## Results table: maximum atomic spin moment and density of states near the Fermi level of point defects in crystals that contain nickel

For 11 point defects in crystals that contain nickel, the maximum atomic spin moment and density of states near the Fermi level were calculated in the unnamed code at the r2SCAN level and are listed below. The crystal structures had been relaxed with PBE before these calculations.

<table>
<tr><th>crystal</th><th>crystal structure</th><th>defect</th><th>max. spin moment of an atom (μB)</th><th>DOS within 0.4 eV of the Fermi level (states/eV per atom)</th></tr>
<tr><td>NiPt3</td><td>Cu3Au type</td><td>Ni vacancy, cell of 31 atoms</td><td>1.152</td><td>1.13</td></tr>
<tr><td>CoNiPt</td><td>P3m1</td><td>Al-doped, cell of 27 atoms</td><td>2.118</td><td>1.00</td></tr>
<tr><td>FeCo6Ni5</td><td>P3m1</td><td>20% Pd</td><td>2.926</td><td>0.81</td></tr>
<tr><td>Fe2Ni2CuAu</td><td>Pm</td><td>25% Zn</td><td>3.010</td><td>0.74</td></tr>
<tr><td>FeNiPt</td><td>Cm</td><td>C interstitial, cell of 37 atoms</td><td>3.263</td><td>0.74</td></tr>
<tr><td>Fe2Ni5</td><td>Immm</td><td>20% Co</td><td>3.024</td><td>0.71</td></tr>
<tr><td>Fe2Ni2PdPt3</td><td>Cmmm</td><td>16.7% Au</td><td>3.489</td><td>0.67</td></tr>
<tr><td>Fe6Co5Ni</td><td>Pmmm</td><td>20% Zn</td><td>3.105</td><td>0.64</td></tr>
<tr><td>HfCoNiSi2</td><td>I-4m2</td><td>Ni-on-Co antisite, cell of 25 atoms</td><td>0.960</td><td>0.41</td></tr>
<tr><td>Zn2NiPd</td><td>Pmmm</td><td>Fe-doped, cell of 32 atoms</td><td>2.727</td><td>0.36</td></tr>
<tr><td>NiPdSi</td><td>P-62m</td><td>Fe-doped, cell of 27 atoms</td><td>1.960</td><td>0.29</td></tr>
</table>

No clear relation between density of states near the Fermi level and maximum atomic spin moment shows up in this table. Of all entries, Fe2Ni2PdPt3 with 16.7% Au has the largest maximum atomic spin moment at 3.489 μB, while the Ni-on-Co antisite in HfCoNiSi2 has the smallest at 0.960 μB.